### Results for crystals of four elements: mean nearest-neighbour distance, elastic constant C44 and density

The table lists the mean nearest-neighbour distance, elastic constant C44 and density of 8 crystals of four elements, calculated with MACE-MPA-0 in MACE.

| crystal | structure | mean nearest-neighbour distance (Å) | C44 (GPa) | density (g/cm³) |
|---|---|---|---|---|
| Fe2CuAuSb2 | P-4m2 | 2.6898 | 31 | 10.00 |
| GaCo6PdN2 | P4/mmm | 2.0091 | 61 | 8.85 |
| TiTaNb2C4 | P4/mmm | 2.2261 | 172 | 8.69 |
| VCo2MoP4 | P-6m2 | 2.2815 | 145 | 6.40 |
| BaCu2GeO4 | P-3m1 | 1.9319 | 7 | 4.94 |
| MgZr2N3Cl | P4/mmm | 2.2231 | 28 | 4.85 |
| Sr2TiOsS6 | I4/m | 2.5251 | 19 | 4.80 |
| Sc2Al3InN6 | P3m1 | 1.9788 | 5 | 4.02 |

The elastic constant C44 ranges from 5 GPa for Sc2Al3InN6 to 172 GPa for TiTaNb2C4. In most cases, where the density is higher, the elastic constant C44 is higher too. Compare Fe2CuAuSb2 and TiTaNb2C4: the first has the higher density, 10.00 g/cm³ against 8.69 g/cm³, but its elastic constant C44 is lower, 31 GPa against 172 GPa.